A look at elastic constant C12 and maximum zone-centre phonon frequency without LO shift in crystals of three elements

What follows are the calculated elastic constant C12 and maximum zone-centre phonon frequency without LO shift of 16 crystals of three elements. The method was SevenNet-0, and the program was SevenNet.

```
crystal    structure  C12 (GPa)  max. phonon at Γ, no LO shift (cm⁻¹)
Ni2RhMo         P3m1        283                                250.46
Mn2FePt9      P4/mmm        199                                180.39
Fe2Co3Au3      P-4m2        186                                203.79
Co3Cu4Pt        P3m1        172                                246.69
TiNbO4        I4_1/a        152                                590.43
CoNi4Si10       R-3m        135                                353.09
HfRu2Si2      I4/mmm        125                                466.17
Sc3In2N5      I4/mmm        100                                527.41
In2Ni3Pd        I4mm         93                                208.35
Hf2AlCu         P3m1         77                                269.57
Co2CuPd         P4mm         76                                240.56
BeNiO2          P3m1         71                                737.31
Sr4Hf3O10     I4/mmm         66                                762.59
LaGaIn         P-6m2         63                                168.34
Gd2CuS4       I4/mmm         53                                438.16
SnPb6Te7         R-3         19                                 97.98
```

Sorting the crystals by maximum zone-centre phonon frequency without LO shift does not sort them by elastic constant C12 in any recognisable way. Take Ni2RhMo and Co3Cu4Pt. Their maximum zone-centre phonon frequency without LO shift is almost equal, at 250.46 cm⁻¹ and 246.69 cm⁻¹. Yet the elastic constant C12 is 283 GPa for one and 172 GPa for the other.